Table of films with (001) faces with surface energy and mean nearest-neighbour distance

The following table holds surface energy and mean nearest-neighbour distance of 9 films with (001) faces, as computed with SevenNet-l3i5 in SevenNet.

| crystal | crystal structure | film | surface energy (J/m²) | mean nearest-neighbour distance (Å) |
|---|---|---|---|---|
| HfNi(001) | Cmcm | 6.0 Å | 1.486 | 2.5909 |
| NaF(001) | rock salt | 11.7 Å | 0.276 | 2.3394 |
| Ta3Si2Ge4(001) | C222 | 6.7 Å | 1.407 | 2.6619 |
| NiSi(001) | Pnma | 5.5 Å | 1.754 | 2.2806 |
| PdTeSe(001) | C2/m | 11.5 Å | 0.202 | 2.5739 |
| RuSbTe(001) | P2_1/c | 6.1 Å | 0.652 | 2.5954 |
| ZrO2(001) | P4_2/mnm | 6.5 Å | 1.284 | 1.9767 |
| Ti2Si3Ge(001) | P2/c | 8.6 Å | 1.557 | 2.5638 |
| NaGdO2(001) | I4_1/amd | 8.0 Å | 0.625 | 2.2962 |

We find no clear link between the mean nearest-neighbour distance and the surface energy for these crystals.